The following table gives maximum gap near the Fermi level and substitution energy for 9 point defects in crystals that contain tin. These are calculated values, obtained with CP2K 2026.2 at the PBEsol level.

```
crystal      crystal structure                                                             defect  max. gap near the Fermi level (eV)  substitution energy (eV)
Cu2ZnSnS4                  I-4                                         Ga-doped, cell of 32 atoms                                0.26                    −0.855
Ba2TiSnO6                Fm-3m                                         Sb-doped, cell of 40 atoms                                1.48                     7.198
HfSnS4                    Imma                                         Al-doped, cell of 24 atoms                                0.24                    −1.176
SiGeSn2O8                   C2                                         Sb-doped, cell of 24 atoms                                1.43                     1.439
ZrSn3S8                   R-3m                                         Se-doped, cell of 24 atoms                                0.45                     0.135
SnC                       P3m1                                         Sb-doped, cell of 30 atoms                                1.18                     1.700
SnS2                     Fd-3m                                         Br-doped, cell of 24 atoms                                0.89                    −0.397
Zr2HfSnS2O6               Fmm2                                         Ti-doped, cell of 24 atoms                                1.91                     1.298
SnSiO4                    Cmmm  Bi-doped, +2% biaxial strain in the (001) plane, cell of 24 atoms                                0.86                     2.826
```

At the top of the range for substitution energy is Sb-doped Ba2TiSnO6, with 7.198 eV. At the bottom is Al-doped HfSnS4, with −1.176 eV. Crystals whose substitution energy is higher mostly show a larger maximum gap near the Fermi level as well.

Compare Bi-doped SnSiO4 with Ti-doped Zr2HfSnS2O6: substitution energy 2.826 eV against 1.298 eV, maximum gap near the Fermi level 0.86 eV against 1.91 eV. Here the higher substitution energy comes with a smaller maximum gap near the Fermi level, contrary to the tendency. Splitting the table, the 5 crystals that contain sulfur give a mean substitution energy of −0.199 eV and the others 3.291 eV. All defects are taken as neutral. Energies refer to exchange of atoms with the pure elements.